Table of mean nearest-neighbour distance, formation energy and density of states near the Fermi level for crystals that contain platinum

This table holds calculated values for 9 crystals that contain platinum. It gives their mean nearest-neighbour distance, formation energy and density of states near the Fermi level. revTPSS in VASP 6.6.1 was used.

```
crystal      structure  mean nearest-neighbour distance (Å)  formation energy (eV/atom)  DOS within 0.2 eV of the Fermi level (states/eV per atom)
Cr3Pt            Pm-3n                                 2.37                        0.04                                                        1.5
FePt         CsCl type                                 2.61                       −0.05                                                        1.2
Fe3Co2Pt        P4/mmm                                 2.46                       −0.10                                                        0.7
PtW               Pmma                                 2.72                       −0.26                                                        0.6
AlCu2Pt           P2/m                                 2.58                       −0.41                                                        0.3
CoPtSi    half-Heusler                                 2.36                       −0.51                                                        0.5
PtSn         NiAs type                                 2.73                       −0.62                                                        0.4
PdPtSi    half-Heusler                                 2.45                       −0.67                                                        0.5
PtSi              Pnma                                 2.43                       −0.70                                                        0.2
```

The largest value of the mean nearest-neighbour distance is 2.73 Å, for PtSn. The smallest is 2.36 Å, for CoPtSi. The mean nearest-neighbour distance and the formation energy show no clear relation in this table. Compare Cr3Pt (mean nearest-neighbour distance 2.37 Å) with CoPtSi (mean nearest-neighbour distance 2.36 Å). The mean nearest-neighbour distance is nearly the same. The formation energy is not: 0.04 eV/atom against −0.51 eV/atom.